PBEsol calculations in GPAW gave the band gap, surface energy, electron affinity and ionisation energy listed here for 15 films that contain scandium.

```
crystal            crystal structure    film  band gap (eV)  surface energy (J/m²)  electron affinity (eV)  ionisation energy (eV)
ScCuS2(11-20)                   P3m1   5.6 Å          0.901                  0.805                   4.051                     5.0
Sc2Si2O7(110)                   C2/m  10.2 Å          4.229                  0.958                   3.030                     7.3
Sc2GeTe4(100)                  I-4m2  11.7 Å          0.523                  0.315                   4.314                     4.8
ScAlP2(11-20)                   P3m1   4.0 Å          1.718                  0.773                   3.627                     5.3
YScInN3(110)                    I4mm   4.7 Å          0.627                  0.993                   2.980                     3.6
Sc2Sb2Te5Se(010)                  Cm   6.0 Å          0.361                  0.575                   4.594                     5.0
Sc2GaN3(10-10)                 P-3m1   5.4 Å          1.975                  2.724                   3.379                     5.4
ScTaO4(001)                     P2/c   7.7 Å          2.991                  1.533                   3.536                     6.5
ScInPN(11-20)                    R3m   3.8 Å          1.895                  0.522                   3.448                     5.3
YSc2InN4(100)                  I-4m2   6.9 Å          0.880                  1.100                   2.890                     3.8
ScInO3(001)                     C2/m  13.1 Å          2.765                  0.816                   3.747                     6.5
Li2ScBiS4(010)                  C2/m   7.6 Å          2.288                  0.606                   3.244                     5.5
YScO3(100)                      C2/m  11.6 Å          3.697                  0.860                   2.290                     6.0
Cs2ScCoBr6(10-10)              P-3m1  13.1 Å          0.865                  0.100                   2.399                     3.3
Sc2O3(10-11)                    R-3c   4.4 Å          3.022                  1.473                   1.984                     5.0
```

Broadly, ionisation energy and band gap rise together, so a higher ionisation energy usually means a larger band gap. Sc2GaN3(10-10) goes against this: its ionisation energy is higher than that of Sc2O3(10-11) (5.4 eV against 5.0 eV), yet its band gap is smaller (1.975 eV against 3.022 eV). The largest band gap belongs to Sc2Si2O7(110) (4.229 eV), the smallest to Sc2Sb2Te5Se(010) (0.361 eV). The 5 crystals that contain oxygen have a mean band gap of 3.341 eV, the others one of 1.203 eV.